Calculated band gap and ionisation energy for films that contain oxygen

I used the unnamed code with HSEsol to calculate the band gap and ionisation energy of the 11 films that contain oxygen in this table. I did not relax the structures with the method used for these numbers. They were relaxed with r2SCAN first.

| crystal | crystal structure | film | band gap (eV) | ionisation energy (eV) |
|---|---|---|---|---|
| LiNbO3(001) | C2/c | 9.8 Å | 4.15 | 7.26 |
| TaVO5(010) | P2_1/m | 5.6 Å | 3.56 | 8.01 |
| ThSiO4(110) | I4_1/amd | 7.6 Å | 5.62 | 8.07 |
| MgZnO2(010) | C2/m | 7.5 Å | 2.37 | 5.64 |
| TiZnO3(0001) | R-3 | 9.2 Å | 4.87 | 7.46 |
| Mg3Zn2CdO6(10-10) | P31m | 5.0 Å | 3.56 | 6.90 |
| CdO(001) | P4_2/mnm | 7.2 Å | 1.76 | 6.60 |
| Cs2O(11-20) | R-3m | 4.1 Å | 1.67 | 2.59 |
| MgTiO3(0001) | R-3 | 18.5 Å | 5.25 | 6.81 |
| NaIO4(001) | I4_1/a | 11.4 Å | 4.02 | 9.59 |
| MgZn4O5(100) | C2/m | 4.3 Å | 1.14 | 5.84 |

NaIO4(001) has the highest ionisation energy in the table, 9.59 eV, and Cs2O(11-20) has the lowest ionisation energy, 2.59 eV. As a rule in this table, a higher ionisation energy goes together with a larger band gap. I note TaVO5(010) against MgTiO3(0001) as an exception: the ionisation energy is 8.01 eV vs. 6.81 eV, so the ionisation energy of TaVO5(010) is higher, while its band gap, 3.56 eV, is smaller than the 5.25 eV I get for MgTiO3(0001). TaVO5(010) and ThSiO4(110) have nearly the same ionisation energy (8.01 eV and 8.07 eV) but clearly different band gaps: 3.56 eV and 5.62 eV.